Below are the work function and density of states near the Fermi level of 12 films with (11-20) faces that contain tin. All values were calculated with PBEsol, using the unnamed plane-wave code.

```
crystal	crystal structure	film	work function (eV)	DOS within 0.2 eV of the Fermi level (states/eV per atom)
Si13Sn2C5(11-20)	–	8 Å, Sn at the surface	4.11	0.269
GeSn3C2(11-20)	P3m1	5.6 Å	4.52	0.453
CuAu2Sn3(11-20)	R-3c	3.7 Å	4.37	0.667
MnCoSn(11-20)	P6_3/mmc	4.3 Å	4.64	0.871
Si3GeSnC3(11-20)	R3m	5.0 Å	4.58	0.283
Th5Sn2Pb3(11-20)	–	9 Å, Sn at the surface	3.33	0.839
CuAuSn2(11-20)	P312	3.7 Å	4.43	0.422
Si3Ge2SnC2(11-20)	P3m1	5.4 Å	4.80	0.335
Si3Ge3Sn2C2(11-20)	R3m	7.5 Å	4.46	0.317
AgSnBi(11-20)	R-3m	9.0 Å	4.34	0.495
CuAuPdSn2(11-20)	P3m1	8.9 Å	4.57	0.463
Sn(11-20)	R-3	18.3 Å, H-capped	4.38	0.085
```

The density of states near the Fermi level ranges from 0.085 states/eV per atom for Sn(11-20) to 0.871 states/eV per atom for MnCoSn(11-20). The density of states near the Fermi level does not follow the work function in any evident way in this table.